## Density and maximum atomic spin moment in crystals that contain oxygen

For 10 crystals that contain oxygen I computed the density and maximum atomic spin moment using rev-vdW-DF2 as implemented in VASP. The values are collected below. Keep in mind that calculations of this kind do not establish that the crystals can be made. Some exist only on paper.

| crystal | structure | density (g/cm³) | max. spin moment of an atom (μB) |
|---|---|---|---|
| LiCoPO4 | I-4 | 3.20 | 2.6 |
| CrAlCl2O2 | Pmm2 | 3.27 | 2.8 |
| FeH2O2 | P-3m1 | 3.72 | 3.6 |
| CoNiBi2O6 | P4mm | 9.03 | 0.8 |
| MnPO3 | P4mm | 3.83 | 3.4 |
| Sr3Co2Cl2O5 | I4/mmm | 4.98 | 1.2 |
| CuSn7O8 | Cm | 5.89 | 0.3 |
| VPbO3 | P4mm | 7.53 | 0.9 |
| MoO2 | fluorite | 7.09 | 1.8 |
| Cr3InCl4O4 | Fmm2 | 3.93 | 2.9 |

There is a tendency for the maximum atomic spin moment to be smaller in crystals whose density is higher, but it does not hold for every pair. An exception I find is MnPO3, whose density (3.83 g/cm³) is higher than that of LiCoPO4 (3.20 g/cm³) while its maximum atomic spin moment (3.4 μB) is larger than that of LiCoPO4 (2.6 μB). Another case that does not fit is VPbO3 compared with CuSn7O8. The density of VPbO3 is higher (7.53 g/cm³ for VPbO3, 5.89 g/cm³ for CuSn7O8), while its maximum atomic spin moment is larger (0.9 μB for VPbO3, 0.3 μB for CuSn7O8). The highest density here belongs to CoNiBi2O6, at 9.03 g/cm³. At the other end is LiCoPO4, with 3.20 g/cm³.